### Calculated volume per atom and Fermi velocity for crystals that contain antimony

Each row is one of 13 crystals that contain antimony. The columns give the volume per atom and Fermi velocity. These are calculated values, obtained with PBE in CP2K.

| crystal | structure | volume per atom (Å³) | mean Fermi velocity (×10⁵ m/s) |
|---|---|---|---|
| HfRhSb | half-Heusler | 22.115 | 1.919 |
| ZrSbS2 | Pmm2 | 23.377 | 3.728 |
| HfRuSb | half-Heusler | 21.689 | 4.121 |
| BSbN2 | R3m | 11.304 | 4.903 |
| GaSbP2 | P-4m2 | 25.623 | 5.142 |
| NiAuSb2 | P-3m1 | 21.251 | 6.480 |
| AuSbS2 | R-3m | 21.087 | 6.671 |
| NiCuSb2 | P-3m1 | 19.174 | 6.772 |
| GaIr2Sb | P-6m2 | 18.616 | 6.872 |
| AuSbSeS | Amm2 | 22.582 | 7.654 |
| AlGaSbN | P3m1 | 18.966 | 8.716 |
| Ir2Sb | antifluorite | 19.002 | 9.156 |
| AlSb | R-3m | 23.401 | 13.140 |

Knowing the Fermi velocity of a crystal here does not help predict its volume per atom. Among these crystals, the Fermi velocity of AlSb is highest, at 13.140 ×10⁵ m/s. The Fermi velocity of HfRhSb is lowest, at 1.919 ×10⁵ m/s.